Results for crystals that contain sulfur: formation energy and density

The table lists the formation energy and density of 21 crystals that contain sulfur, which we calculate with PET-OMat-S in UPET. We compute the mean atomic mass from the formula rather than from the simulations.

```
crystal      structure  formation energy (eV/atom)  mean atomic mass (u)  density (g/cm³)
Cs3LaLu2S6        C2/m                      -1.839                 90.00              5.0
BaZrS3        P6_3/mmc                      -1.765                 64.95              4.2
Zr4SeS7            R3m                      -1.528                 55.69              3.8
Mg3SeS2          I-4m2                      -1.357                 36.00              2.5
Zr3HfS8          I-42m                      -1.338                 59.05              4.7
Ti2CuS4         spinel                      -1.163                 41.07              3.8
EuCdTeS            R3m                      -1.109                106.01              6.3
CaMgCuS3         P-62m                      -1.040                 37.35              3.0
CsLiMoS4         F-43m                      -0.838                 52.01              2.1
Al8SiCS2N4        Amm2                      -0.723                 23.51              2.8
Cd6Se5S           P3m1                      -0.625                 91.78              5.2
AlAgTeS     I2_12_12_1                      -0.533                 73.63              4.7
Zn5Hg3S8          P3m1                      -0.525                 74.07              5.4
Pb2SeS            P3m1                      -0.477                131.36              6.2
V3S2               R32                      -0.467                 43.39              5.0
ZnHgSeS           P3m1                      -0.430                 94.25              6.2
Zn5HgTe5S           Cm                      -0.425                 99.80              5.7
Zn3HgTe3S         P3m1                      -0.397                101.45              5.8
InAgS2            R-3m                      -0.356                 71.70              5.9
Sn2TeS            C2/m                      -0.328                 99.27              5.7
Ge2Bi2S5            Cm                      -0.264                 80.39              5.2
```

Among the crystals, EuCdTeS reaches the highest density with 6.3 g/cm³, while CsLiMoS4 shows the lowest density with 2.1 g/cm³. The table shows a tendency for the mean atomic mass to increase with the density. A comparison of InAgS2 and Cd6Se5S runs against this tendency. InAgS2 has the higher density of the two (5.9 g/cm³ against 5.2 g/cm³), while its mean atomic mass (71.70 u) is lower than that of Cd6Se5S (91.78 u). The crystal Cd6Se5S is less dense than InAgS2 even though its atoms are heavier. The reason is that they take up more room, 29.261 Å³ per atom against 20.319 Å³, and density is the mean atomic mass divided by the volume per atom. Another exception concerns V3S2 and BaZrS3. The density of V3S2 reaches 5.0 g/cm³, while that of BaZrS3 is 4.2 g/cm³, but the mean atomic mass of V3S2 is lower at 43.39 u compared with 64.95 u for BaZrS3. We find BaZrS3 less dense than V3S2 despite its heavier atoms. This follows from the volume per atom: 25.986 Å³ for BaZrS3 and 14.379 Å³ for V3S2. Because density divides the mean atomic mass by this volume, the extra room decides the outcome. The 4 crystals that contain mercury have a mean density of 5.8 g/cm³, and the others have one of 4.5 g/cm³.